**Table of crystals with the Heusler structure with their density of states near the Fermi level and minimum optical phonon frequency**

The table lists the density of states near the Fermi level and minimum optical phonon frequency of 8 crystals with the Heusler structure, calculated with r2SCAN in VASP.

| crystal | DOS within 0.2 eV of the Fermi level (states/eV per atom) | min. optical phonon at Γ (cm⁻¹) |
|---|---|---|
| KAg2Sb | 0.1 | 22.9 |
| YCdAu2 | 0.5 | 64.2 |
| MnNi2Hg | 0.4 | 163.8 |
| TiAlRu2 | 0.9 | 192.2 |
| NbAlRu2 | 0.0 | 206.5 |
| MgSc2Al | 0.6 | 217.6 |
| CrCo2Ge | 0.5 | 225.7 |
| AlFeCo2 | 0.3 | 252.7 |

The lowest density of states near the Fermi level belongs to NbAlRu2 (0.0 states/eV per atom), the highest density of states near the Fermi level to TiAlRu2 (0.9 states/eV per atom). In this table, the density of states near the Fermi level and the minimum optical phonon frequency show no clear relation.